We calculate the density and volume per atom of 9 crystals of two elements with optB86b-vdW in VASP and collect the values in the table below. The mean atomic mass does not come from the calculations. It follows from the formula.

| crystal | structure | density (g/cm³) | mean atomic mass (u) | volume per atom (Å³) |
|---|---|---|---|---|
| Au2Pb | cubic Laves | 15.42 | 200.4 | 21.6 |
| In2Au | antifluorite | 9.69 | 142.2 | 24.4 |
| SnSe2 | CdI2 type | 5.83 | 92.2 | 26.3 |
| TaS2 | CdI2 type | 7.07 | 81.7 | 19.2 |
| HfS2 | CdI2 type | 6.10 | 80.9 | 22.0 |
| CdO | rock salt | 8.03 | 64.2 | 13.3 |
| Mg3Sb2 | P-3m1 | 4.01 | 63.3 | 26.2 |
| SnS2 | CdI2 type | 4.38 | 60.9 | 23.1 |
| SrMg2 | P6_3/mmc | 2.33 | 45.4 | 32.4 |

Crystals with a higher density mostly have a smaller volume per atom. Au2Pb breaks the pattern relative to CdO. Its density is higher (15.42 g/cm³ against 8.03 g/cm³), and still its volume per atom is larger (21.6 Å³ against 13.3 Å³). The mean atomic mass explains the result. For Au2Pb it is 200.4 u, for CdO only 64.2 u. This difference more than makes up for the larger volume per atom of Au2Pb, so Au2Pb has the higher density. In2Au and TaS2 also break the tendency: In2Au has the higher density (9.69 g/cm³ against 7.07 g/cm³), yet its volume per atom is larger than that of TaS2 (24.4 Å³ against 19.2 Å³). We compare the two factors of the density. The volume per atom of In2Au is larger, which lowers its density, but its mean atomic mass of 142.2 u exceeds the 81.7 u of TaS2 by enough that In2Au is still the denser crystal.